For 8 crystals of two elements I ran HSE03 calculations in VASP 6.6.1 to get the band gaps. The values are in the table. Unlike the other columns, the mean atomic mass is not computed but read off the formula.

```
crystal     structure  band gap (eV)  mean atomic mass (u)
NaF         rock salt            8.2                 20.99
AlN       zinc blende            4.3                 20.49
MgS       zinc blende            4.3                 28.18
MgS          wurtzite            4.3                 28.18
K2S      antifluorite            3.1                 36.75
K2Se     antifluorite            2.8                 52.39
BAs       zinc blende            1.8                 42.87
AgI         rock salt            1.7                117.39
```

I get the smallest band gap for AgI (1.7 eV) and the largest band gap for NaF (8.2 eV). The band gap and the mean atomic mass tend to move in opposite directions in this table, although a few rows break the pattern. One exception is NaF: its band gap is larger than that of AlN (8.2 eV against 4.3 eV), yet its mean atomic mass is higher (20.99 u against 20.49 u).